Table of calculated mean nearest-neighbour distance and formation energy: crystals of space group Pm

For 10 crystals of space group Pm, the mean nearest-neighbour distance and formation energy were calculated with WC, using SIESTA. The results are given in the table below. The mean atomic mass is taken from the formula of each crystal and was not calculated.

| crystal | mean atomic mass (u) | mean nearest-neighbour distance (Å) | formation energy (eV/atom) |
|---|---|---|---|
| TiNbV2O8 | 31 | 1.9220 | -2.7735 |
| Al4AsP3 | 34 | 2.3875 | -0.5673 |
| MgZn3O4 | 36 | 1.9734 | -1.8401 |
| TiAl4CoNi2 | 42 | 2.4166 | -0.3010 |
| Ga4AsP3 | 56 | 2.3784 | -0.3651 |
| Zr3Nb5Si8 | 60 | 2.5355 | -0.7583 |
| AlNiCu2Ag | 64 | 2.5499 | 0.0930 |
| In4AsP3 | 78 | 2.5669 | -0.1855 |
| Co2Pt2Si3Ge | 83 | 2.3093 | -0.5777 |
| Cu2AgAu3Sn2 | 133 | 2.7632 | -0.0325 |

The formation energy ranges from -2.7735 eV/atom for TiNbV2O8 to 0.0930 eV/atom for AlNiCu2Ag. In most cases, a higher formation energy goes together with a larger mean nearest-neighbour distance. Compare Ga4AsP3 and Zr3Nb5Si8: the formation energy is higher for Ga4AsP3 (-0.3651 eV/atom as opposed to -0.7583 eV/atom), yet the mean nearest-neighbour distance of Ga4AsP3 is smaller, at 2.3784 Å against 2.5355 Å. The series Al4AsP3 -0.5673 eV/atom, Ga4AsP3 -0.3651 eV/atom, In4AsP3 -0.1855 eV/atom replaces one element by the next one down its group. The formation energy increases at every step.

Whether all of these crystals can be made is not something these calculations can tell. Some of them are known only on paper.